Calculated with PET-MAD-S 1.6 in UPET 0.3.1: Poisson's ratio and elastic constant C11 for 10 crystals that contain molybdenum. Mean atomic mass is taken from the formula alone.

| crystal | structure | mean atomic mass (u) | Poisson's ratio | C11 (GPa) |
|---|---|---|---|---|
| HfMo3N4 | P-6m2 | 65.3 | 0.2723 | 460.6 |
| Li2MoGeS6 | R-3 | 37.5 | 0.2784 | 93.1 |
| TiMoN | I-4m2 | 52.6 | 0.2935 | 484.6 |
| Al3Mo2 | I4/mmm | 54.6 | 0.2948 | 178.9 |
| Ti2MoCN2 | P3m1 | 38.6 | 0.2965 | 429.8 |
| TiMo2 | I4/mmm | 79.9 | 0.3028 | 296.5 |
| Ta3MoC2 | P3m1 | 110.5 | 0.3048 | 413.7 |
| TiWMoC2 | R3m | 70.3 | 0.3115 | 389.6 |
| Cu5Mo | P6_322 | 68.9 | 0.3582 | 261.2 |
| Nb2Mo | P-3m1 | 93.9 | 0.3710 | 178.9 |

The Poisson's ratio of Nb2Mo, 0.3710, is the highest in the table. That of HfMo3N4, 0.2723, is the lowest. On the whole, Poisson's ratio follows mean atomic mass: the higher the mean atomic mass, the higher the Poisson's ratio, with exceptions. One exception: the mean atomic mass of HfMo3N4 is higher than that of Ti2MoCN2, 65.3 u against 38.6 u, yet its Poisson's ratio, 0.2723, is lower than 0.2965. The same holds for TiMo2 and Cu5Mo, with 79.9 u and 68.9 u for mean atomic mass, and 0.3028 and 0.3582 for Poisson's ratio. So TiMo2 combines the higher mean atomic mass with the lower Poisson's ratio. The 3 crystals that contain nitrogen have a mean Poisson's ratio of 0.2874, the rest 0.3174.